The following table gives calculated band gaps for 12 crystals that contain nitrogen. The calculations used DD-RSH-CAM as implemented in the unnamed plane-wave code. A relaxation with r2SCAN preceded these calculations and supplied the crystal structures. The mean atomic mass is not a calculated result but follows directly from the chemical formula.

```
crystal    structure  band gap (eV)  mean atomic mass (u)
AlN         wurtzite            6.5                  20.5
GaAl3N4       P6_3mc            5.8                  25.8
GaAlN2        Pmc2_1            5.1                  31.2
ZnCd2C3N6       C2/m            4.6                  34.2
ZnAlNO        Pmc2_1            4.5                  30.6
Al2Ga3N5        Imm2            4.4                  33.3
CaAlNO        Pmc2_1            4.0                  24.3
AlGa7N8         P3m1            4.0                  39.2
GaN         wurtzite            3.7                  41.9
Hf2GeN4        I-42d            3.1                  69.4
AlCdNO        Pmc2_1            2.6                  42.3
ZrCdN2          P3m1            2.4                  57.9
```

In most pairs of crystals, the one whose mean atomic mass is higher has the smaller band gap. Take ZnCd2C3N6 and CaAlNO. The mean atomic mass of ZnCd2C3N6 is higher, 34.2 u against 24.3 u, but its band gap, 4.6 eV, is larger than that of CaAlNO, 4.0 eV. A mean band gap of 3.2 eV applies to the 3 crystals that contain cadmium, while the rest average 4.6 eV. AlN shows the largest band gap in the table (6.5 eV), while ZrCdN2 shows the smallest band gap (2.4 eV).